**Mean nearest-neighbour distance, density and formation energy for crystals of 5 elements: calculated values**

Below, the mean nearest-neighbour distance, density and formation energy are listed for 17 crystals of 5 elements. These values were obtained from calculations with PBE in ABINIT 10.8.3. No calculation was needed for the mean atomic mass, since it follows from the formula.

```json
[
  {"crystal": "SrHfTiPbO6", "structure": "Pmmm", "mean nearest-neighbour distance (Å)": 2.162, "density (g/cm³)": 7.7, "mean atomic mass (u)": 62, "formation energy (eV/atom)": -2.79},
  {"crystal": "BaSrHfTiO6", "structure": "Pmmm", "mean nearest-neighbour distance (Å)": 2.177, "density (g/cm³)": 6.7, "mean atomic mass (u)": 55, "formation energy (eV/atom)": -3.20},
  {"crystal": "BaSrTiSnO6", "structure": "F-43m", "mean nearest-neighbour distance (Å)": 2.167, "density (g/cm³)": 6.1, "mean atomic mass (u)": 49, "formation energy (eV/atom)": -2.62},
  {"crystal": "SrMgHfTiO6", "structure": "Pmmm", "mean nearest-neighbour distance (Å)": 2.135, "density (g/cm³)": 5.6, "mean atomic mass (u)": 43, "formation energy (eV/atom)": -2.85},
  {"crystal": "BaSrZrTiO6", "structure": "Pmmm", "mean nearest-neighbour distance (Å)": 2.181, "density (g/cm³)": 5.6, "mean atomic mass (u)": 46, "formation energy (eV/atom)": -3.16},
  {"crystal": "ZrAlAg2BO6", "structure": "R3m", "mean nearest-neighbour distance (Å)": 1.795, "density (g/cm³)": 4.9, "mean atomic mass (u)": 40, "formation energy (eV/atom)": -1.90},
  {"crystal": "MgZnSiGeO6", "structure": "R3", "mean nearest-neighbour distance (Å)": 1.863, "density (g/cm³)": 4.9, "mean atomic mass (u)": 29, "formation energy (eV/atom)": -2.09},
  {"crystal": "ZrTiSiSnO8", "structure": "I-4m2", "mean nearest-neighbour distance (Å)": 1.845, "density (g/cm³)": 4.8, "mean atomic mass (u)": 34, "formation energy (eV/atom)": -2.44},
  {"crystal": "NaZrTiBiO6", "structure": "Cm", "mean nearest-neighbour distance (Å)": 1.981, "density (g/cm³)": 4.7, "mean atomic mass (u)": 47, "formation energy (eV/atom)": -2.43},
  {"crystal": "BaNa2MgN2O8", "structure": "P-3", "mean nearest-neighbour distance (Å)": 1.672, "density (g/cm³)": 3.6, "mean atomic mass (u)": 26, "formation energy (eV/atom)": -1.18},
  {"crystal": "NaLiMg2Pd2H6", "structure": "P-3m1", "mean nearest-neighbour distance (Å)": 1.865, "density (g/cm³)": 3.5, "mean atomic mass (u)": 25, "formation energy (eV/atom)": -0.17},
  {"crystal": "Al2GaB3P3N3", "structure": "P31m", "mean nearest-neighbour distance (Å)": 1.779, "density (g/cm³)": 3.4, "mean atomic mass (u)": 24, "formation energy (eV/atom)": -0.64},
  {"crystal": "TiSi2GeN4O2", "structure": "P1", "mean nearest-neighbour distance (Å)": 1.711, "density (g/cm³)": 3.2, "mean atomic mass (u)": 26, "formation energy (eV/atom)": -1.38},
  {"crystal": "Na2ZrAlBO6", "structure": "R3m", "mean nearest-neighbour distance (Å)": 1.783, "density (g/cm³)": 3.1, "mean atomic mass (u)": 25, "formation energy (eV/atom)": -2.47},
  {"crystal": "NaTeH6O6F", "structure": "R3", "mean nearest-neighbour distance (Å)": 1.198, "density (g/cm³)": 3.0, "mean atomic mass (u)": 18, "formation energy (eV/atom)": -1.19},
  {"crystal": "Li2ZrAlBO6", "structure": "R3m", "mean nearest-neighbour distance (Å)": 1.726, "density (g/cm³)": 2.7, "mean atomic mass (u)": 22, "formation energy (eV/atom)": -2.44},
  {"crystal": "NaH6SO6F", "structure": "R3", "mean nearest-neighbour distance (Å)": 1.173, "density (g/cm³)": 2.3, "mean atomic mass (u)": 12, "formation energy (eV/atom)": -1.11}
]
```

The density and the mean nearest-neighbour distance broadly rise together: the crystals with a higher density mostly have a larger mean nearest-neighbour distance. This does not hold for BaNa2MgN2O8 and Na2ZrAlBO6. The density of BaNa2MgN2O8 is higher (3.6 g/cm³ against 3.1 g/cm³), but its mean nearest-neighbour distance is smaller, at 1.672 Å against 1.783 Å. The mean nearest-neighbour distance ranges from 1.173 Å for NaH6SO6F to 2.181 Å for BaSrZrTiO6.